## Crystals that contain ruthenium: density of states near the Fermi level and mean nearest-neighbour distance

For 11 crystals that contain ruthenium, the density of states near the Fermi level and mean nearest-neighbour distance given here were computed at the PBEsol level using VASP 6.6.1.

| crystal | structure | DOS within 0.2 eV of the Fermi level (states/eV per atom) | mean nearest-neighbour distance (Å) |
|---|---|---|---|
| ZnPdRuPb | P4mm | 0.4 | 2.705 |
| TiTa4Ru5 | P4/mmm | 0.9 | 2.696 |
| Ir3Ru7 | P3m1 | 0.8 | 2.632 |
| MnNi2Pt3Ru2 | Cmmm | 1.5 | 2.613 |
| Co4Ru2WMo | Amm2 | 0.8 | 2.519 |
| CrCoRuSi | F-43m | 0.6 | 2.481 |
| NiCu2Ru2 | Immm | 0.7 | 2.472 |
| HfTiRu4Si4 | P4/mmm | 0.5 | 2.462 |
| RuSi2 | fluorite | 0.7 | 2.437 |
| Co4Ni2Ru | Cm | 1.3 | 2.432 |
| Ru2SiO | P-6m2 | 1.0 | 2.299 |

The mean nearest-neighbour distance is largest for ZnPdRuPb and smallest for Ru2SiO, with values of 2.705 Å and 2.299 Å respectively. Within this table, knowing the density of states near the Fermi level of a crystal gives little indication of its mean nearest-neighbour distance.